**Worked example: formation energy and density for crystals that contain phosphorus**

This exercise uses calculated data for 11 crystals that contain phosphorus. The table gives formation energy and density, obtained with PBE in the unnamed code. The mean atomic masses require no calculation. They are taken from the formulas.

\begin{tabular}{lrrrr}
\hline
crystal & structure & formation energy (eV/atom) & density (g/cm³) & mean atomic mass (u) \\
\hline
Pt8PI & P-4 & 0.0885 & 16.910 & 171.85 \\
AlInBiP & P3m1 & -0.0261 & 5.426 & 95.44 \\
In6AsP5 & Cm & -0.1304 & 4.665 & 76.56 \\
Ga2SbP & Pmc2\_1 & -0.2378 & 4.841 & 73.05 \\
GaIn2AsP2 & P4mm & 0.0208 & 5.542 & 72.71 \\
Ca3BiP & P-6m2 & -0.7879 & 3.252 & 72.04 \\
In8PN7 & Cm & 0.1450 & 6.331 & 65.47 \\
Sc8P3I3 & C2/m & -0.8320 & 4.155 & 59.52 \\
Al2Sb6PN7 & Cm & 0.2295 & 5.507 & 57.10 \\
AlGa3P4 & P-4m2 & -0.4813 & 3.580 & 45.01 \\
ScBP2 & Cm & -0.5733 & 3.072 & 29.43 \\
\hline
\end{tabular}

For Pt8PI the density is 16.910 g/cm³, the highest value in the table. For ScBP2 it is 3.072 g/cm³, the lowest value. Compare any two crystals in the table. In most cases, the one with the higher density also has the higher formation energy. An example against the trend is Pt8PI compared with Al2Sb6PN7. With 16.910 g/cm³ against 5.507 g/cm³, Pt8PI has the higher density. Its formation energy, however, is lower: 0.0885 eV/atom against 0.2295 eV/atom. Next, compare Sc8P3I3 with ScBP2. This comparison also goes against the tendency. The density is 4.155 g/cm³ for Sc8P3I3 and 3.072 g/cm³ for ScBP2, so the density of Sc8P3I3 is higher. The formation energy is -0.8320 eV/atom for Sc8P3I3 and -0.5733 eV/atom for ScBP2. Thus the formation energy of Sc8P3I3 is lower than that of ScBP2.